The table below lists the volume per atom and Debye temperature of 10 crystals of space group Cm that contain nitrogen, calculated with PBE in the unnamed code. The mean atomic mass in the table is not a result of the calculations but follows directly from the formula.

```
crystal     volume per atom (Å³)  elastic Debye temperature (K)  mean atomic mass (u)
TaNb2N3                    10.95                          711.7                    68
YSc4AlN6                   11.64                          765.5                    32
AlGa4InN6                  12.20                          584.1                    42
YAlGa4N6                   12.50                          547.9                    40
YAlGaN3                    13.09                          525.3                    38
GaIn2N3                    14.53                          430.4                    57
YAlInN3                    14.65                          434.4                    45
YAlIn2N4                   15.09                          403.2                    50
Ca2Mg4AsN3                 15.88                          498.4                    29
Ca2Mg4As3N                 21.45                          364.8                    42
```

In the table, YSc4AlN6 has the highest Debye temperature and Ca2Mg4As3N the lowest, with values of 765.5 K and 364.8 K respectively. On the whole, crystals with a higher Debye temperature tend to have a smaller volume per atom, although the trend is not without exceptions. Ca2Mg4AsN3 is one case that doesn't fit. Its Debye temperature of 498.4 K is higher than the 430.4 K of GaIn2N3. Its volume per atom of 15.88 Å³ is larger than the 14.53 Å³ of GaIn2N3.